Table of change in volume per atom, maximum gap near the Fermi level and distance to the site's neighbours for point defects in crystals that contain arsenic

The table lists the change in volume per atom, maximum gap near the Fermi level and distance to the site's neighbours of 6 point defects in crystals that contain arsenic. All values were calculated with PBEsol in VASP 6.6.1.

```
crystal,crystal structure,defect,change in volume (%),max. gap near the Fermi level (eV),mean distance to neighbours (Å)
Al2Ga2InAs5,R3m,"Mg-doped, cell of 30 atoms",0.9,0.26,2.56
Ga4As3P,Pm,8.33% Ge,0.0,0.55,2.41
Al4SbAs2P,P3m1,"Ge-doped, cell of 32 atoms",0.6,0.61,2.44
Ga3As2P,Imm2,"S-doped, cell of 30 atoms",1.3,0.67,2.46
Al5GaAs3P3,P3m1,"S-doped, cell of 36 atoms",-0.3,0.89,2.44
AlAs,Cmc2_1,"Sn-doped, −1% biaxial strain in the (10-10) plane, cell of 32 atoms",1.3,1.03,2.66
```

Crystals with a larger change in volume per atom mostly have a larger distance to the site's neighbours as well. Ga4As3P with 8.33% Ge and S-doped Al5GaAs3P3 break the pattern. The change in volume per atom is 0.0 % for Ga4As3P with 8.33% Ge and -0.3 % for S-doped Al5GaAs3P3. The distance to the site's neighbours is 2.41 Å for Ga4As3P with 8.33% Ge and 2.44 Å for S-doped Al5GaAs3P3, so that of Ga4As3P with 8.33% Ge is smaller.